**Band gap, ionisation energy and mean nearest-neighbour distance of films that contain oxygen**

For 14 films that contain oxygen, the table reports the band gap, ionisation energy and mean nearest-neighbour distance, computed at the HSE06 level in the unnamed plane-wave code.

```
crystal,crystal structure,film,band gap (eV),ionisation energy (eV),mean nearest-neighbour distance (Å)
Sr3SiO(100),Pnma,14.1 Å,0.422,1.9,2.6390
Ca2PtO4(100),Pbam,14.3 Å,1.606,5.2,2.0892
LaZnPO(101),P4/nmm,7.3 Å,1.988,3.3,2.3323
LaBiTeO2(100),I4mm,4.0 Å,2.276,4.8,2.3349
Bi2SO2(001),Pnnm,7.6 Å,2.478,5.4,2.2523
MgVO3(110),Cmcm,14.0 Å,3.526,5.8,1.7870
Sr3Al2O6(101),I4/mmm,7.4 Å,3.766,5.5,2.0123
Li2O(311),antifluorite,18.0 Å,3.962,5.1,1.9006
NbGaO4(001),P2/c,9.9 Å,4.237,8.0,1.8759
ScVO4(101),I4_1/a,8.8 Å,4.387,7.5,1.7604
TiO2(101),I4_1/amd,7.0 Å,4.473,8.7,1.8415
La2MgHfO6(11-20),R-3,11.4 Å,5.166,6.7,2.0915
HfO2(110),P2_1/c,7.2 Å,5.390,7.0,2.0105
SiO2(101),P4_12_12,12.3 Å,7.334,9.4,1.6153
```

Values of the mean nearest-neighbour distance lie between 1.6153 Å, for SiO2(101), and 2.6390 Å, for Sr3SiO(100). As a tendency, the ionisation energy is lower for crystals whose mean nearest-neighbour distance is larger. The tendency does not hold for La2MgHfO6(11-20) and Li2O(311). Although the mean nearest-neighbour distance of La2MgHfO6(11-20) is larger (2.0915 Å compared with 1.9006 Å), its ionisation energy, 6.7 eV, is higher than that of Li2O(311), 5.1 eV.